## Crystals that contain bismuth: formation energy and mean nearest-neighbour distance

The table below lists the formation energy and mean nearest-neighbour distance of 9 crystals that contain bismuth, calculated with PBE in Quantum ESPRESSO. The mean atomic mass is not a calculated result. It follows directly from the formula.

```json
[
  {"crystal": "LaAl2BiO6", "structure": "P4_2/mcm", "formation energy (eV/atom)": -2.64, "mean atomic mass (u)": 50, "mean nearest-neighbour distance (Å)": 2.04},
  {"crystal": "KZr2BiO6", "structure": "P4/mmm", "formation energy (eV/atom)": -2.48, "mean atomic mass (u)": 53, "mean nearest-neighbour distance (Å)": 2.24},
  {"crystal": "Cs4TaBiF12", "structure": "P-3m1", "formation energy (eV/atom)": -2.97, "mean atomic mass (u)": 64, "mean nearest-neighbour distance (Å)": 2.30},
  {"crystal": "BiF3", "structure": "Fm-3m", "formation energy (eV/atom)": -2.20, "mean atomic mass (u)": 66, "mean nearest-neighbour distance (Å)": 2.50},
  {"crystal": "BiF3", "structure": "Pnma", "formation energy (eV/atom)": -2.46, "mean atomic mass (u)": 66, "mean nearest-neighbour distance (Å)": 2.33},
  {"crystal": "K3Bi", "structure": "Fm-3m", "formation energy (eV/atom)": -0.36, "mean atomic mass (u)": 82, "mean nearest-neighbour distance (Å)": 3.75},
  {"crystal": "NaBiSe2", "structure": "Imma", "formation energy (eV/atom)": -0.67, "mean atomic mass (u)": 97, "mean nearest-neighbour distance (Å)": 2.97},
  {"crystal": "Ba4BiAs", "structure": "Cmcm", "formation energy (eV/atom)": -0.80, "mean atomic mass (u)": 139, "mean nearest-neighbour distance (Å)": 3.48},
  {"crystal": "In2Bi", "structure": "P6/mmm", "formation energy (eV/atom)": 0.06, "mean atomic mass (u)": 146, "mean nearest-neighbour distance (Å)": 3.25}
]
```

Compare the formation energy and mean atomic mass columns: a higher formation energy tends to go with a higher mean atomic mass. Not every pair follows this. For K3Bi and Ba4BiAs the formation energy is -0.36 eV/atom and -0.80 eV/atom, and the mean atomic mass is 82 u and 139 u, so K3Bi has the higher formation energy but the lower mean atomic mass.

The 3 crystals that contain fluorine have a mean formation energy of -2.54 eV/atom, the others one of -1.15 eV/atom. The highest formation energy in the table belongs to In2Bi (0.06 eV/atom), the lowest to Cs4TaBiF12 (-2.97 eV/atom).